## Crystals of two elements: Debye temperature, minimum optical phonon frequency and bulk modulus

Listed: Debye temperature, minimum optical phonon frequency and bulk modulus of 11 crystals of two elements, computed with PET-MAD-S 1.6 in UPET.

```json
[
  {"crystal": "SrLa", "structure": "R-3m", "elastic Debye temperature (K)": 129, "min. optical phonon at Γ (cm⁻¹)": 51, "bulk modulus (GPa)": 16},
  {"crystal": "PtPb2", "structure": "fluorite", "elastic Debye temperature (K)": 153, "min. optical phonon at Γ (cm⁻¹)": 95, "bulk modulus (GPa)": 70},
  {"crystal": "In4Cu", "structure": "Ccce", "elastic Debye temperature (K)": 159, "min. optical phonon at Γ (cm⁻¹)": 26, "bulk modulus (GPa)": 40},
  {"crystal": "LiGa2", "structure": "fluorite", "elastic Debye temperature (K)": 186, "min. optical phonon at Γ (cm⁻¹)": 104, "bulk modulus (GPa)": 40},
  {"crystal": "Li2La", "structure": "P6/mmm", "elastic Debye temperature (K)": 193, "min. optical phonon at Γ (cm⁻¹)": 120, "bulk modulus (GPa)": 18},
  {"crystal": "Ta2I", "structure": "C2/m", "elastic Debye temperature (K)": 256, "min. optical phonon at Γ (cm⁻¹)": 59, "bulk modulus (GPa)": 112},
  {"crystal": "Ta2Cl", "structure": "C2/m", "elastic Debye temperature (K)": 259, "min. optical phonon at Γ (cm⁻¹)": -82, "bulk modulus (GPa)": 128},
  {"crystal": "WS3", "structure": "ReO3 type", "elastic Debye temperature (K)": 304, "min. optical phonon at Γ (cm⁻¹)": -54, "bulk modulus (GPa)": 120},
  {"crystal": "NbMo3", "structure": "Cmmm", "elastic Debye temperature (K)": 384, "min. optical phonon at Γ (cm⁻¹)": 97, "bulk modulus (GPa)": 165},
  {"crystal": "NbMo5", "structure": "P4/mmm", "elastic Debye temperature (K)": 396, "min. optical phonon at Γ (cm⁻¹)": 91, "bulk modulus (GPa)": 168},
  {"crystal": "V5Sn", "structure": "Cmmm", "elastic Debye temperature (K)": 417, "min. optical phonon at Γ (cm⁻¹)": 123, "bulk modulus (GPa)": 172}
]
```

The minimum optical phonon frequency ranges from −82 cm⁻¹ for Ta2Cl to 123 cm⁻¹ for V5Sn. The Debye temperature and the minimum optical phonon frequency vary independently of each other in this set, as far as can be seen.

Any frequency given as negative is imaginary. The presence of such a mode indicates that the structure is unstable in this form.